Crystals of space group P1 and their calculated band gap and effective electron mass

The table lists the band gap and effective electron mass of 10 crystals of space group P1, calculated with PBE in GPAW 26.7.0.

```
crystal        band gap (eV)  electron mass (mₑ)
Cs4GaB3Se12            1.635                1.11
LiAuS2                 0.322                0.71
ScInSiGeO7             3.175                0.43
CsSrCl3                4.997                0.42
CsSrBr3                4.180                0.37
AlInAg2O4              0.764                0.36
CsSrI3                 3.659                0.34
Mg3ZnGe2Sn2N8          1.391                0.17
Al6GaInB4As12          0.473                0.12
ZnAg2SiSe4             0.490                0.10
```

The smallest effective electron mass in the table is that of ZnAg2SiSe4 (0.10 mₑ), and the largest effective electron mass is that of Cs4GaB3Se12 (1.11 mₑ). Within the present data, the band gap gives no clear indication of the effective electron mass.

Band gaps calculated with PBE are usually smaller than measured ones.